# Results for films with (11-20) faces: ionisation energy and band gap

The following table holds ionisation energy and band gap of 15 films with (11-20) faces, as computed with HSE06 in VASP. We take structures that were relaxed beforehand with r2SCAN, not with the method of these calculations.

```
crystal	crystal structure	film	ionisation energy (eV)	band gap (eV)
TiO2(11-20)	P6_222	12.4 Å	8.347	4.78
LiTaO3(11-20)	R3c	7.8 Å	8.111	4.61
ZnSiO3(11-20)	R3m	9.4 Å	7.984	4.59
Zn2BeSe2S(11-20)	P3m1	5.7 Å	6.542	3.07
AlGa3InP5(11-20)	R3m	3.9 Å	6.139	2.71
CdHgTeS(11-20)	P3m1	4.4 Å	6.135	2.66
ScAl3N4(11-20)	P3m1	6.4 Å	5.776	3.67
Al2In3As3P2(11-20)	R3m	8.3 Å	5.680	1.97
Al3Ga2As5(11-20)	R3m	8.0 Å	5.645	1.77
InCdSbS(11-20)	R3m	6.6 Å	5.492	1.76
AlGeP(11-20)	P3m1	9.8 Å	5.388	0.85
Al2SbAs(11-20)	P3m1	12.5 Å	5.309	1.63
CdPb4Te4S(11-20)	R3m	8.8 Å	5.171	1.61
GaHgSbTe(11-20)	R3m	11.1 Å	5.147	1.23
ZnMoN2(11-20)	P6_3/mmc	7.2 Å	4.233	0.73
```

The band gap and the ionisation energy tend to rise together here: a larger band gap usually comes with a higher ionisation energy. Compare ScAl3N4(11-20) with AlGa3InP5(11-20): the band gap of ScAl3N4(11-20) is larger (3.67 eV against 2.71 eV), and still its ionisation energy is lower, at 5.776 eV against 6.139 eV. For the band gap, TiO2(11-20) leads the table with 4.78 eV, and ZnMoN2(11-20) comes last with 0.73 eV.